The table lists electron affinity, minimum direct gap and surface energy for 15 films that contain zinc, calculated with PBE in the unnamed code.

```
crystal,crystal structure,film,electron affinity (eV),minimum direct gap (eV),surface energy (J/m²)
Mg3ZnO4(11-20),R-3m,7.6 Å,3.351,1.3,1.9
Mg4Zn3O7(100),C2/m,9.5 Å,2.851,2.4,1.1
ZnAlInO4(11-20),R3m,4.9 Å,4.461,1.3,1.1
ZnGeN2(11-20),R3m,9.7 Å,5.049,0.3,1.1
MgZn2O3(010),Cmc2_1,17.0 Å,4.603,1.6,0.9
MgZn3Cd2O6(100),C2,5.1 Å,4.210,1.3,0.8
Ba2ZnMoO6(110),Fm-3m,5.8 Å,3.160,2.3,0.7
ZnSe(110),zinc blende,10.1 Å,3.967,1.7,0.3
Mg2Zn3SnSe3S3(10-10),P31m,12.1 Å,3.482,1.5,0.2
Zn4Te2SeS(010),Cm,4.2 Å,3.184,2.5,0.2
ZnCdHgTe3(010),Imm2,11.4 Å,4.169,0.9,0.2
ZnHg2SeS2(11-20),P3m1,6.2 Å,4.529,1.2,0.2
ZnHg4S5(11-20),R3m,4.2 Å,4.321,1.4,0.1
ZnHg2TeS2(100),Imm2,4.3 Å,3.932,1.6,0.1
Zn2Hg2TeSe2S(11-20),R3m,8.6 Å,4.460,1.0,0.1
```

The electron affinity is largest for ZnGeN2(11-20) at 5.049 eV and smallest for Mg4Zn3O7(100) at 2.851 eV. As a rule, the entries with larger minimum direct gaps show smaller electron affinities. MgZn2O3(010) and ZnCdHgTe3(010) go against this: MgZn2O3(010) has the larger minimum direct gap (1.6 eV against 0.9 eV), yet its electron affinity is larger, 4.603 eV against 4.169 eV.